## Calculated lattice parameter a and minimum direct gap of crystals with the rock-salt structure

The lattice parameter a and minimum direct gap shown here for 9 crystals with the rock-salt structure are calculated values. The unnamed code was used, with r2SCAN as the method. The mean atomic mass is not a calculated result but follows from the formula.

| crystal | a (Å) | mean atomic mass (u) | minimum direct gap (eV) |
|---|---|---|---|
| LiF | 3.9902 | 13.0 | 10.327 |
| RbF | 5.6361 | 52.2 | 6.474 |
| KCl | 6.2931 | 37.3 | 5.826 |
| RbCl | 6.6147 | 60.5 | 5.552 |
| NaH | 4.7950 | 12.0 | 5.264 |
| NaBr | 5.9478 | 51.4 | 4.984 |
| LiH | 4.0050 | 4.0 | 3.630 |
| SrSe | 6.2736 | 83.3 | 3.249 |
| GeTe | 5.9744 | 100.1 | 0.183 |

Of all crystals in the table, LiF has the smallest lattice parameter a (3.9902 Å) and RbCl the largest (6.6147 Å). When the crystals are compared by lattice parameter a, those with the larger values are mostly found to have a higher mean atomic mass too.

KCl and RbF go against this. Although the lattice parameter a of KCl (6.2931 Å) is larger than that of RbF (5.6361 Å), a lower mean atomic mass is obtained for KCl: 37.3 u against 52.2 u. KCl and SrSe are almost alike in lattice parameter a (6.2931 Å, 6.2736 Å) but clearly apart in mean atomic mass (37.3 u, 83.3 u).